Computed mean nearest-neighbour distance and layer spacing of sheets that contain antimony

I calculated the mean nearest-neighbour distance and layer spacing of 16 sheets that contain antimony with PET-OMAD-S+D3(BJ) in UPET 0.3.1. The results are in the table.

| crystal | form | mean nearest-neighbour distance (Å) | layer spacing (Å) |
|---|---|---|---|
| YBi2SbS6 | 2 layers | 2.65 | 8.874 |
| Sb2S3 | 3 layers | 2.68 | 8.874 |
| Sb4SeS5 | 3 layers | 2.68 | 8.937 |
| BiSbS3 | 2 layers | 2.68 | 8.912 |
| Sb4Te3S3 | 2 layers | 2.74 | 9.507 |
| Bi2Sb2Te3S3 | 2 layers | 2.79 | 9.371 |
| ScSbTe2Se | turned 180°, Se over Sc | 2.81 | 9.660 |
| BiSbSe3 | 3 layers | 2.83 | 9.262 |
| BiSb3Te3Se3 | 2 layers | 2.85 | 9.515 |
| Sb2TeSe2 | 2 layers | 2.88 | 9.426 |
| Bi3SbTe3Se3 | 2 layers | 2.89 | 9.725 |
| Sb2Te2Se | 3 layers | 2.92 | 9.549 |
| BiSbTe2Se | 2 layers | 2.96 | 9.663 |
| Sb2Te3 | 2 layers | 2.99 | 9.770 |
| Bi2Sb4Te9 | 2 layers | 3.00 | 9.815 |
| BiSbTe3 | turned 180°, Te over a deeper Te | 3.02 | 10.034 |

As a tendency, a larger layer spacing goes with a larger mean nearest-neighbour distance. Not every pair follows the tendency. Sb4Te3S3 has a larger layer spacing than BiSbSe3 (9.507 Å against 9.262 Å), yet its mean nearest-neighbour distance of 2.74 Å is smaller than the 2.83 Å of BiSbSe3. Split the table by whether the crystals contain tellurium: the 11 that do average 9.640 Å in layer spacing, the others 8.972 Å.